# Calculated minimum optical phonon frequency, linear thermal expansion coefficient at 300 K and longitudinal speed of sound of crystals of space group I4/mmm

This table holds calculated minimum optical phonon frequency, linear thermal expansion coefficient at 300 K and longitudinal speed of sound for 7 crystals of space group I4/mmm. The method is PBEsol, and the program is VASP 6.6.1.

| crystal | min. optical phonon at Γ (cm⁻¹) | linear thermal expansion at 300 K (×10⁻⁶/K) | longitudinal speed of sound (km/s) |
|---|---|---|---|
| K2HgO2 | 80.74 | 27.92 | 3.299 |
| TaGa3 | 84.70 | 11.52 | 4.952 |
| SrAg2Si2 | 90.96 | 14.92 | 4.911 |
| W2Mo | 149.74 | 4.65 | 5.544 |
| TaAs2 | 164.77 | 10.90 | 5.021 |
| ZrCo2Si2 | 174.24 | 7.39 | 7.302 |
| ScCo2Si2 | 196.84 | 7.95 | 7.397 |

- Minimum optical phonon frequency ranges from 80.74 cm⁻¹ for K2HgO2 to 196.84 cm⁻¹ for ScCo2Si2.
- By and large, the crystals with the higher minimum optical phonon frequency are also those with the higher longitudinal speed of sound.
- SrAg2Si2 and TaGa3 break the pattern. The minimum optical phonon frequency of SrAg2Si2 is higher (90.96 cm⁻¹ against 84.70 cm⁻¹), but its longitudinal speed of sound is lower (4.911 km/s against 4.952 km/s).